The table lists the band gap and effective electron mass of 7 crystals of three elements, calculated with PBE in GPAW. The crystal structures come from an earlier relaxation with r2SCAN+D3(BJ). The mean atomic mass column reflects the formula of each crystal, not a computed value.

```
crystal   structure  band gap (eV)  electron mass (mₑ)  mean atomic mass (u)
MgH2O2        P-3m1          4.715               0.443                 11.66
ZnCd2Cl6      P-3m1          3.671               0.705                 55.88
ZnH2O2        P-3m1          2.615               0.348                 19.88
CdH2O2        P-3m1          1.746               0.322                 29.28
MgSn5O6          Pm          0.902               0.460                 59.49
SnSeS          P3m1          0.757               0.333                 76.58
HfSeS          P3m1          0.752               0.553                 96.51
```

Crystals with a larger band gap mostly have a lower mean atomic mass. The trend fails for ZnCd2Cl6 against ZnH2O2: ZnCd2Cl6 leads in band gap (3.671 eV against 2.615 eV), but its mean atomic mass is higher (55.88 u against 19.88 u).